This table holds calculated values for 19 crystals of four elements. It gives their Debye temperature, Poisson's ratio, density and elastic constant C33. PET-MAD-S 1.6 in UPET was used.

\begin{tabular}{lrrrrr}
\hline
crystal & structure & elastic Debye temperature (K) & Poisson's ratio & density (g/cm³) & C33 (GPa) \\
\hline
Nb2Mo2Si7Ge & P4mm & 679.64 & 0.140 & 6.4 & 426.42 \\
Zr2HfNbN4 & P-6m2 & 634.42 & 0.205 & 9.2 & 533.79 \\
YScGaN3 & P3m1 & 556.96 & 0.305 & 5.8 & 376.02 \\
La2TiMoN4 & P-6m2 & 527.13 & 0.260 & 7.7 & 439.35 \\
Ta2Nb2WC5 & R-3m & 503.11 & 0.273 & 11.9 & 378.54 \\
ScAlIn2N4 & I-42m & 489.60 & 0.309 & 5.3 & 193.87 \\
VWPC & R3m & 481.22 & 0.312 & 9.6 & 397.30 \\
ScAl2GaS6 & R3 & 438.14 & 0.317 & 3.2 & 152.93 \\
AlGa4As3N2 & R3m & 390.33 & 0.279 & 5.3 & 214.39 \\
TaNbRuC & P-6m2 & 364.71 & 0.352 & 11.6 & 450.22 \\
Zn4TeSe2S & P3m1 & 274.88 & 0.291 & 5.1 & 118.56 \\
Al3Ga4InSb8 & R3m & 243.01 & 0.271 & 5.0 & 95.59 \\
GaIn2Sb2P & P3m1 & 231.34 & 0.285 & 5.3 & 96.56 \\
SrLi4Se2Br2 & P4/mmm & 222.21 & 0.293 & 3.1 & 39.42 \\
K2ZnCdSb2 & P-6m2 & 214.52 & 0.205 & 4.2 & 23.35 \\
Zn3Cd3Te5Se & P3m1 & 188.12 & 0.319 & 5.6 & 85.98 \\
MgCdTeSe & P3m1 & 180.77 & 0.352 & 4.6 & 70.64 \\
K2ZnCdBi2 & P-6m2 & 172.47 & 0.211 & 5.4 & 20.12 \\
Hg4TeSe2S & P3m1 & 141.46 & 0.365 & 7.7 & 76.83 \\
\hline
\end{tabular}

Crystals with a higher elastic constant C33 mostly have a higher Debye temperature. TaNbRuC is an exception. Its elastic constant C33 is higher than that of YScGaN3 (450.22 GPa against 376.02 GPa). But its Debye temperature is lower: 364.71 K against 556.96 K.